Calculations with r2SCAN in VASP 6.6.1 gave the Fermi velocity and density of states near the Fermi level of 9 crystals of space group Fmmm shown in the table. Before the property calculations, each structure was relaxed with PBE. Unlike the other columns, mean atomic mass does not come from the calculations but from the formula.

```
crystal  mean Fermi velocity (×10⁵ m/s)  mean atomic mass (u)  DOS within 0.2 eV of the Fermi level (states/eV per atom)
Fe2Co                              5.35                 56.87                                                      0.429
Fe2Pd                              3.47                 72.70                                                      0.830
TiMo2                              4.72                 79.92                                                      0.977
FeMo2                              5.71                 82.58                                                      0.625
GeSn                               9.55                 95.67                                                      0.344
TaMo2                              7.52                124.28                                                      0.504
WMo2                               7.95                125.25                                                      0.492
NbW2                               7.93                153.53                                                      0.433
TaW2                               7.47                182.88                                                      0.453
```

A higher Fermi velocity mostly goes with a lower density of states near the Fermi level. TaMo2 departs from the tendency relative to Fe2Co: Fermi velocity 7.52 ×10⁵ m/s against 5.35 ×10⁵ m/s, density of states near the Fermi level 0.504 states/eV per atom against 0.429 states/eV per atom. Its density of states near the Fermi level is thus higher although its Fermi velocity is higher. Density of states near the Fermi level: maximum 0.977 states/eV per atom for TiMo2, minimum 0.344 states/eV per atom for GeSn.